I ran WC calculations in GPAW for 12 films that contain magnesium, and the table collects the resulting electron affinity, band gap and ionisation energy. The geometries were relaxed beforehand, using r2SCAN.

```
crystal             crystal structure    film  electron affinity (eV)  band gap (eV)  ionisation energy (eV)
MgPbSe2(11-20)                   R-3m   6.1 Å                     4.3           0.18                   4.441
Mg3Zn2CdTe6(10-10)               P31m  20.1 Å                     3.9           1.65                   5.511
Mg2Si(110)               antifluorite   9.0 Å                     3.4           0.47                   3.831
MgZn2Te3(100)                    Imm2   8.7 Å                     3.4           2.05                   5.436
MgBeHgS3(11-20)                  P3m1   7.7 Å                     3.9           1.91                   5.863
MgS(10-10)                   wurtzite   3.5 Å                     2.6           3.79                   6.386
MgHg2S3(11-20)                   P3m1   8.2 Å                     4.5           1.36                   5.898
MgZnO2(010)                    Pmc2_1  16.8 Å                     3.4           1.66                   5.053
MgHg2Te3(100)                   I-4m2   6.9 Å                     4.0           1.07                   5.070
MgZnSeS(11-20)                    R3m   8.1 Å                     3.6           2.48                   6.115
Mg2Ge(111)               antifluorite   3.7 Å                     3.0           0.66                   3.632
MgGeO3(001)                      Pnma   5.0 Å                     3.8           2.33                   6.173
```

The band gap and the ionisation energy largely move in step: the larger the one, the higher the other, as a rule. The tendency does not hold for MgZn2Te3(100) compared with MgHg2S3(11-20). Although the band gap of MgZn2Te3(100) is larger (2.05 eV against 1.36 eV), its ionisation energy, 5.436 eV, is lower than the 5.898 eV of MgHg2S3(11-20).

A second exception involves Mg2Ge(111) and MgPbSe2(11-20): Mg2Ge(111) has the larger band gap (0.66 eV against 0.18 eV), yet its ionisation energy of 3.632 eV is lower than the 4.441 eV of MgPbSe2(11-20). The 4 crystals that contain sulfur have a mean band gap of 2.38 eV, the others one of 1.26 eV. The largest band gap in the table belongs to MgS(10-10), at 3.79 eV, and the smallest to MgPbSe2(11-20), at 0.18 eV.